This table records the minimum optical phonon frequency and formation energy calculated for 12 crystals that contain mercury. MACE was used with MACE-MPA-0 throughout.

```
crystal     structure  min. optical phonon at Γ (cm⁻¹)  formation energy (eV/atom)
Ni3HgC          Pm-3m                            108.5                        0.13
HgPd2Pt          C2/m                             74.0                       -0.05
Zn7HgS8          P3m1                             43.6                       -0.72
SrHgPBr          Pmm2                             36.7                       -0.93
Zn3HgS4          P3m1                             33.5                       -0.62
CdHg4S5         I-4m2                             23.3                       -0.24
Hg2TeSe         P-4m2                             20.6                       -0.20
Hg2SeS             Cm                             19.5                       -0.17
HgPbSe2          P3m1                             16.2                       -0.30
MnAl9HgMo       P-6m2                            -45.1                       -0.02
Sr2Hg2TeC         P-6                           -134.6                       -0.08
Sr2Ga2HgO6       R-3m                           -183.9                       -1.82
```

In this set of crystals, the formation energy gave no clear indication of the minimum optical phonon frequency. The formation energy ranged from -1.82 eV/atom for Sr2Ga2HgO6 to 0.13 eV/atom for Ni3HgC. In the table of phonon frequencies, a negative value was used to record an imaginary frequency, which showed that the structure in this form was not stable.